The table below lists the band gap and minimum optical phonon frequency of 14 crystals that contain carbon, all calculated with r2SCAN in the unnamed plane-wave code.

```
crystal,band gap (eV),min. optical phonon at Γ (cm⁻¹)
CaZnC2O6 (R-3),4.80,132.8
Ca2C (antifluorite),0.41,227.4
SiC (P6_3mc),2.60,199.8
Al4C3 (R-3m),1.71,179.6
GeC (P6_3mc),2.43,122.4
TiSiC2 (P-4m2),0.82,274.9
CuCSN (R3m),2.38,119.2
Mg2C (antifluorite),1.11,381.3
HfSiC2 (P-4m2),0.00,227.6
CO2 (P4_12_12),7.53,164.9
CaCdC2O6 (R-3),4.26,94.2
Si4GeC3 (P-43m),0.00,216.4
TaSiC2 (P-4m2),0.00,200.1
ZrSiC2 (P-4m2),0.00,236.5
```

The minimum optical phonon frequency ranges from 94.2 cm⁻¹ for CaCdC2O6 up to 381.3 cm⁻¹ for Mg2C. In most of the table, the band gap falls as the minimum optical phonon frequency rises, so that a higher minimum optical phonon frequency tends to come with a smaller band gap. One exception: Mg2C has a higher minimum optical phonon frequency than Si4GeC3 (381.3 cm⁻¹ against 216.4 cm⁻¹), while its band gap is larger (1.11 eV against 0.00 eV). The series TiSiC2 274.9 cm⁻¹, ZrSiC2 236.5 cm⁻¹, HfSiC2 227.6 cm⁻¹ differs in one element only, taken from successive rows of one group. The minimum optical phonon frequency falls at every step. Averaged over the 3 crystals that contain oxygen, the minimum optical phonon frequency is 130.6 cm⁻¹, compared with 216.8 cm⁻¹ for the remaining crystals. Some of these crystals exist only on paper, and calculations like these do not show which of them can be made.